**Table of manganese-doped crystals with gap between filled and empty levels and maximum atomic spin moment**

The table lists gap between filled and empty levels and maximum atomic spin moment for 8 manganese-doped crystals. We compute all values with PBEsol in Quantum ESPRESSO.

```
crystal,crystal structure,defect,gap between filled and empty levels (eV),max. spin moment of an atom (μB)
Li3N,P6/mmm,"Mn-doped, +1% biaxial strain in the (0001) plane, cell of 32 atoms",0.28,2.974
ZnCdSeS,Pmm2,"Mn-doped, +0.75% biaxial strain in the (100) plane, cell of 32 atoms",0.68,3.998
ZnGa2O4,spinel,"Mn-doped, cell of 28 atoms",0.57,3.859
AlFeO3,R32,"Mn-doped, cell of 40 atoms",0.00,3.454
Sc5InN6,P-3m1,"Mn-doped, cell of 36 atoms",0.00,2.155
CsLi2Cl3,Cmcm,"Mn-doped, cell of 24 atoms",0.61,3.457
Sc2SnPbO6,R3,"Mn-doped, cell of 30 atoms",0.00,3.220
SiGe2,Imm2,"Mn-doped, cell of 30 atoms",0.00,3.048
```

The gap between filled and empty levels and the maximum atomic spin moment tend to rise together here: a larger gap between filled and empty levels usually comes with a larger maximum atomic spin moment. Not every pair follows the pattern. For Mn-doped Li3N and Mn-doped AlFeO3, the gaps between filled and empty levels are 0.28 eV and 0.00 eV, so Mn-doped Li3N has the larger gap between filled and empty levels, yet the maximum atomic spin moments are 2.974 μB and 3.454 μB, and the maximum atomic spin moment of Mn-doped Li3N is the smaller one.